Listed here are 8 crystals that contain zinc and their formation energy, mean nearest-neighbour distance, density of states near the Fermi level and density, each value calculated by VASP 6.6.1 with PBEsol.

```
crystal    structure  formation energy (eV/atom)  mean nearest-neighbour distance (Å)  DOS within 0.2 eV of the Fermi level (states/eV per atom)  density (g/cm³)
Zn4Ni         I4/mmm                      0.1359                                2.393                                                      0.405            6.723
Zn3Ni3Ge2         Pm                     -0.1580                                2.500                                                      0.386            8.602
CaZn2Ge2      P4/nmm                     -0.3615                                2.625                                                      0.195            5.577
MgZnPd          Imma                     -0.5294                                2.654                                                      0.324            6.813
LaZn2AlAs     P4/nmm                     -0.4677                                2.660                                                      0.312            6.233
La6ZnPbC2     P4/mmm                     -0.2402                                2.775                                                      0.909            6.916
ZnGeTe2       I4/mcm                      0.1246                                2.843                                                      0.401            6.578
Mg2ZnTe3       P-3m1                     -0.5725                                2.896                                                      0.249            5.545
```

Density tends to be higher where density of states near the Fermi level is higher. Compare Zn4Ni and Zn3Ni3Ge2. Zn4Ni has a higher density of states near the Fermi level (0.405 states/eV per atom vs 0.386 states/eV per atom), but its density is lower: 6.723 g/cm³ vs 8.602 g/cm³.